# Exercise: effective hole mass and effective electron mass for crystals that contain sulfur

The effective hole mass and effective electron mass of 11 crystals that contain sulfur were calculated with r2SCAN+rVV10. The program was VASP 6.6.1. The results are in the table. Structure relaxation was done earlier, with PBE+D3(BJ). The mean atomic mass was worked out from the formula. It is not a result of the calculations.

| crystal | structure | mean atomic mass (u) | hole mass (mₑ) | electron mass (mₑ) |
|---|---|---|---|---|
| Sb8Te5S7 | Pm | 92 | 0.44 | 0.30 |
| In4TeSeS2 | P3m1 | 91 | 0.50 | 0.11 |
| PtSnSe2S2 | Pm | 89 | 0.33 | 0.70 |
| InBi2SbS6 | R3m | 85 | 0.57 | 0.24 |
| GaInSeS | P-3m1 | 74 | 0.28 | 0.15 |
| PtSnS4 | P2/m | 74 | 0.50 | 0.48 |
| Al3GaTe2SeS | P3m1 | 65 | 0.29 | 0.45 |
| ZnSnS2 | Cm | 62 | 0.34 | 0.27 |
| MoS2 | R3m | 53 | 0.64 | 0.60 |
| GaS | P6_3mc | 51 | 0.43 | 0.48 |
| BeSnS2 | Cm | 48 | 0.47 | 0.46 |

Of all the crystals, MoS2 has the largest effective hole mass. It is 0.64 mₑ. At the other end stands GaInSeS, with 0.28 mₑ. Sort the crystals by effective hole mass. The effective electron mass then rises and falls without a clear trend. Take the 3 crystals that contain gallium. Their effective hole mass is 0.33 mₑ on average. The remaining crystals average 0.47 mₑ. Whether all of these crystals can be made is not shown by calculations of this kind. Some exist only on paper.